The bulk modulus, shear modulus, volume per atom and maximum zone-centre phonon frequency without LO shift shown below for 18 crystals that contain tin were calculated with PET-OMat-S, with every run done in UPET.

```json
[
  {"crystal": "SiSnC2 (R3m)", "bulk modulus (GPa)": 157, "shear modulus (GPa)": 118.0, "volume per atom (Å³)": 13.4, "max. phonon at Γ, no LO shift (cm⁻¹)": 783.23},
  {"crystal": "ZrSi5SnC5 (P3)", "bulk modulus (GPa)": 156, "shear modulus (GPa)": 63.3, "volume per atom (Å³)": 12.7, "max. phonon at Γ, no LO shift (cm⁻¹)": 721.54},
  {"crystal": "Si9SnC2 (Cm)", "bulk modulus (GPa)": 99, "shear modulus (GPa)": 59.2, "volume per atom (Å³)": 17.5, "max. phonon at Γ, no LO shift (cm⁻¹)": 711.45},
  {"crystal": "Hf4Sn2CN (P-3m1)", "bulk modulus (GPa)": 144, "shear modulus (GPa)": 77.2, "volume per atom (Å³)": 17.2, "max. phonon at Γ, no LO shift (cm⁻¹)": 591.54},
  {"crystal": "Ge2Sn3C (Imm2)", "bulk modulus (GPa)": 57, "shear modulus (GPa)": 32.7, "volume per atom (Å³)": 24.6, "max. phonon at Γ, no LO shift (cm⁻¹)": 580.68},
  {"crystal": "Si14GeSn (P-42m)", "bulk modulus (GPa)": 81, "shear modulus (GPa)": 55.6, "volume per atom (Å³)": 21.4, "max. phonon at Γ, no LO shift (cm⁻¹)": 486.52},
  {"crystal": "Co3SiSn3 (Cm)", "bulk modulus (GPa)": 93, "shear modulus (GPa)": 40.6, "volume per atom (Å³)": 17.0, "max. phonon at Γ, no LO shift (cm⁻¹)": 345.30},
  {"crystal": "ZrSn3S8 (R-3m)", "bulk modulus (GPa)": 36, "shear modulus (GPa)": 22.9, "volume per atom (Å³)": 24.3, "max. phonon at Γ, no LO shift (cm⁻¹)": 310.75},
  {"crystal": "CaCu2SnSe3S (Cm)", "bulk modulus (GPa)": 49, "shear modulus (GPa)": 12.4, "volume per atom (Å³)": 25.4, "max. phonon at Γ, no LO shift (cm⁻¹)": 306.76},
  {"crystal": "Sn4Se3S5 (Cm)", "bulk modulus (GPa)": 35, "shear modulus (GPa)": 24.3, "volume per atom (Å³)": 25.6, "max. phonon at Γ, no LO shift (cm⁻¹)": 292.36},
  {"crystal": "Mn3Cu3Sn2 (P4mm)", "bulk modulus (GPa)": 100, "shear modulus (GPa)": 46.3, "volume per atom (Å³)": 14.6, "max. phonon at Γ, no LO shift (cm⁻¹)": 249.11},
  {"crystal": "CoCuSn2 (P-6m2)", "bulk modulus (GPa)": 90, "shear modulus (GPa)": 32.1, "volume per atom (Å³)": 18.2, "max. phonon at Γ, no LO shift (cm⁻¹)": 222.36},
  {"crystal": "Cd2Ni3Sn2 (C2/m)", "bulk modulus (GPa)": 83, "shear modulus (GPa)": 31.2, "volume per atom (Å³)": 18.1, "max. phonon at Γ, no LO shift (cm⁻¹)": 221.00},
  {"crystal": "CoCuSn2 (Pmn2_1)", "bulk modulus (GPa)": 94, "shear modulus (GPa)": 31.1, "volume per atom (Å³)": 17.2, "max. phonon at Γ, no LO shift (cm⁻¹)": 216.67},
  {"crystal": "NiCu2Sn (F-43m)", "bulk modulus (GPa)": 128, "shear modulus (GPa)": 27.0, "volume per atom (Å³)": 13.8, "max. phonon at Γ, no LO shift (cm⁻¹)": 200.18},
  {"crystal": "PtSn (NiAs type)", "bulk modulus (GPa)": 121, "shear modulus (GPa)": 38.9, "volume per atom (Å³)": 20.8, "max. phonon at Γ, no LO shift (cm⁻¹)": 179.86},
  {"crystal": "Sn2SeS (R-3m)", "bulk modulus (GPa)": 51, "shear modulus (GPa)": 22.8, "volume per atom (Å³)": 26.4, "max. phonon at Γ, no LO shift (cm⁻¹)": 169.55},
  {"crystal": "ZnPtSn8 (C222)", "bulk modulus (GPa)": 46, "shear modulus (GPa)": 14.9, "volume per atom (Å³)": 25.6, "max. phonon at Γ, no LO shift (cm⁻¹)": 151.37}
]
```

On the whole, the higher the maximum zone-centre phonon frequency without LO shift, the higher the shear modulus. The rule does not hold for every pair. Although ZrSn3S8 has the higher maximum zone-centre phonon frequency without LO shift (310.75 cm⁻¹, compared with 179.86 cm⁻¹ for PtSn), its shear modulus of 22.9 GPa is lower than the 38.9 GPa of PtSn. Likewise, CaCu2SnSe3S has a higher maximum zone-centre phonon frequency without LO shift than CoCuSn2 (Pmn2_1) (306.76 cm⁻¹ and 216.67 cm⁻¹), and yet the shear modulus is lower for CaCu2SnSe3S, with 12.4 GPa as opposed to 31.1 GPa for CoCuSn2 (Pmn2_1). At the two ends of the maximum zone-centre phonon frequency without LO shift range stand SiSnC2, at the top with 783.23 cm⁻¹, and ZnPtSn8, at the bottom with 151.37 cm⁻¹. Hf4Sn2CN and Ge2Sn3C have nearly the same maximum zone-centre phonon frequency without LO shift (591.54 cm⁻¹ and 580.68 cm⁻¹), but their shear modulus differs clearly: 77.2 GPa against 32.7 GPa.